**Crystals of two elements: calculated density and volume per atom**

For 15 crystals of two elements, the density and volume per atom given in the table were obtained from TASK calculations performed with GPAW 26.7.0. The mean atomic mass requires no calculation, as it is fixed by the chemical formula.

\begin{tabular}{lrrrr}
\hline
crystal & structure & density (g/cm³) & volume per atom (Å³) & mean atomic mass (u) \\
\hline
GaN & wurtzite & 5.79 & 12.01 & 42 \\
TiO2 & P4\_2/mnm & 3.98 & 11.12 & 27 \\
MgB2 & P6/mmm & 2.45 & 10.36 & 15 \\
ZnS & wurtzite & 3.82 & 21.17 & 49 \\
AuSn & NiAs type & 10.89 & 24.06 & 158 \\
InAs & wurtzite & 5.21 & 30.26 & 95 \\
SiC & P6\_3mc & 3.11 & 10.71 & 20 \\
BaSi2 & CdI2 type & 3.76 & 28.49 & 64 \\
CdS & wurtzite & 4.33 & 27.70 & 72 \\
GaP & wurtzite & 3.89 & 21.51 & 50 \\
CuO & Cccm & 5.72 & 11.54 & 40 \\
SiC & wurtzite & 3.10 & 10.73 & 20 \\
AlN & wurtzite & 3.11 & 10.94 & 20 \\
SnO2 & rutile & 6.64 & 12.56 & 50 \\
GaAs & wurtzite & 5.01 & 23.97 & 72 \\
\hline
\end{tabular}

A higher mean atomic mass is mostly found in crystals whose volume per atom is also larger. This trend does not hold for every pair, however. Of BaSi2 and AuSn, BaSi2 has the larger volume per atom (28.49 Å³ against 24.06 Å³), yet its mean atomic mass (64 u) is lower than that of AuSn (158 u). For the 3 crystals that contain oxygen, the mean volume per atom amounts to 11.74 Å³, whereas the other crystals have a mean of 19.33 Å³.